# Density and Fermi velocity of crystals that contain tellurium

For 14 crystals that contain tellurium, we calculated the density and Fermi velocity with SCAN in VASP, and the results are gathered in the table below.

| crystal | density (g/cm³) | mean Fermi velocity (×10⁵ m/s) |
|---|---|---|
| SiTeH2 (P4/mmm) | 4.24 | 9.137 |
| ScInTe2 (R-3m) | 5.58 | 2.413 |
| PdTe2 (CdI2 type) | 8.37 | 7.008 |
| Sc2TeSe (R-3m) | 5.39 | 3.334 |
| LaTe (rock salt) | 6.50 | 6.819 |
| CdTe (rock salt) | 7.15 | 5.440 |
| NbTeF2 (P4/mmm) | 4.71 | 4.374 |
| BeTe (rock salt) | 5.97 | 7.166 |
| BiTe (rock salt) | 8.43 | 13.528 |
| Al2TeS (P4/mmm) | 4.16 | 8.691 |
| LuTe (WC type) | 9.30 | 3.926 |
| TiTe (WC type) | 7.01 | 2.100 |
| Hg2TeS (P4/mmm) | 9.61 | 7.230 |
| HgSnTeSe (Pmm2) | 7.66 | 7.209 |

For this set of crystals, the density and the Fermi velocity vary without any clear link between them. Although PdTe2 and BiTe share nearly the same density, 8.37 g/cm³ and 8.43 g/cm³, they differ clearly in Fermi velocity, which is 7.008 ×10⁵ m/s for PdTe2 and 13.528 ×10⁵ m/s for BiTe.